Crystals that contain hafnium: formation energy, minimum direct gap and effective electron mass

For 12 crystals that contain hafnium, the formation energy, minimum direct gap and effective electron mass were calculated with WC using SIESTA, and the results are collected in the table below. The column for mean atomic mass follows from each formula alone and is independent of the calculations.

| crystal | structure | formation energy (eV/atom) | minimum direct gap (eV) | electron mass (mₑ) | mean atomic mass (u) |
|---|---|---|---|---|---|
| CaHfO2F2 | R3m | -3.7673 | 4.544 | 1.61 | 48.1 |
| Hf2SiGeO8 | I-4 | -2.9741 | 4.434 | 1.13 | 48.8 |
| HfO2 | P2_1/c | -3.6992 | 3.990 | 1.27 | 70.2 |
| SrHfO3 | cubic perovskite | -3.5465 | 3.950 | 0.46 | 62.8 |
| KLaHf2O6 | Amm2 | -3.4697 | 3.600 | 0.57 | 63.1 |
| HfPbO2F2 | R3m | -2.9333 | 3.499 | 0.46 | 75.9 |
| Ba4HfSnO8 | C2/m | -3.0429 | 3.232 | 0.46 | 69.6 |
| Zr2HfTiO8 | Cm | -3.4778 | 3.050 | 0.88 | 44.7 |
| HfZn2GeO6 | R3 | -2.1550 | 3.021 | 0.30 | 47.8 |
| HfGeO4 | I-4m2 | -2.5433 | 2.926 | 0.52 | 52.5 |
| SrHfTiPbO6 | F-43m | -3.0106 | 2.533 | 0.65 | 61.7 |
| Hf3Ge3N8 | Pm | -0.9534 | 1.310 | 0.44 | 61.8 |

Of the crystals listed, CaHfO2F2 has the largest minimum direct gap, at 4.544 eV, and Hf3Ge3N8 the smallest minimum direct gap, at 1.310 eV. On balance, a larger minimum direct gap goes with a lower formation energy in this set.

One departure from the trend involves Hf2SiGeO8 and Zr2HfTiO8. The minimum direct gap is 4.434 eV for Hf2SiGeO8 and 3.050 eV for Zr2HfTiO8, whereas the formation energy is -2.9741 eV/atom and -3.4778 eV/atom respectively, so the formation energy of Hf2SiGeO8 is higher despite its larger minimum direct gap. Another exception is found in HfPbO2F2 and SrHfTiPbO6. Although HfPbO2F2 has the larger minimum direct gap, at 3.499 eV compared with 2.533 eV, its formation energy is higher, being -2.9333 eV/atom against -3.0106 eV/atom for SrHfTiPbO6. The formation energies of Zr2HfTiO8 and HfZn2GeO6, at -3.4778 eV/atom and -2.1550 eV/atom, are well apart, even though their minimum direct gaps are nearly equal at 3.050 eV and 3.021 eV.

Whether every one of these crystals can actually be made is not something these calculations show. Some are known only on paper.